**Calculated effective electron mass, mean nearest-neighbour distance and band gap, crystals that contain iodine**

The table lists effective electron mass, mean nearest-neighbour distance and band gap for 16 crystals that contain iodine. I calculated all values with r2SCAN+D3(BJ) in VASP. Whether each of these crystals can be made is open. Calculations of this kind do not answer it, and some crystals are purely theoretical.

| crystal | electron mass (mₑ) | mean nearest-neighbour distance (Å) | band gap (eV) |
|---|---|---|---|
| Be4IBr6Cl (Pm) | 0.549 | 2.1677 | 5.45 |
| Mg3I5Cl (P31m) | 0.564 | 2.7445 | 4.29 |
| BeI2 (Ibam) | 0.880 | 2.4207 | 4.27 |
| MgI2 (CdI2 type) | 0.488 | 2.9170 | 4.11 |
| CdI2 (P3m1) | 0.717 | 3.0004 | 2.70 |
| PbI2 (CdI2 type) | 0.349 | 3.2419 | 2.65 |
| Cd2I3Cl (R-3m) | 0.455 | 2.8709 | 2.38 |
| PI3 (P6_3) | 1.305 | 2.4737 | 2.23 |
| BiSbI6 (P312) | 0.399 | 3.0414 | 2.17 |
| Bi4S4I3Cl (Pm) | 0.429 | 2.7734 | 1.98 |
| Bi4S4ICl3 (Pm) | 0.460 | 2.7269 | 1.96 |
| SbI3 (P6_3) | 0.493 | 2.8022 | 1.92 |
| SbSI (Pnma) | 0.369 | 2.6871 | 1.90 |
| SbAsS2I2 (Pmc2_1) | 0.320 | 2.5854 | 1.71 |
| AsSI (Pnma) | 0.270 | 2.4844 | 1.56 |
| BiTeI (P3m1) | 0.341 | 3.1187 | 1.50 |

The effective electron mass ranges from 0.270 mₑ for AsSI to 1.305 mₑ for PI3. Where the effective electron mass is larger, the band gap is mostly larger as well. One exception: SbI3 has a larger effective electron mass than PbI2, 0.493 mₑ against 0.349 mₑ, but its band gap is smaller, 1.92 eV against 2.65 eV. Compare MgI2 and SbI3: effective electron mass 0.488 mₑ and 0.493 mₑ, nearly equal. Band gap 4.11 eV and 1.92 eV, clearly apart.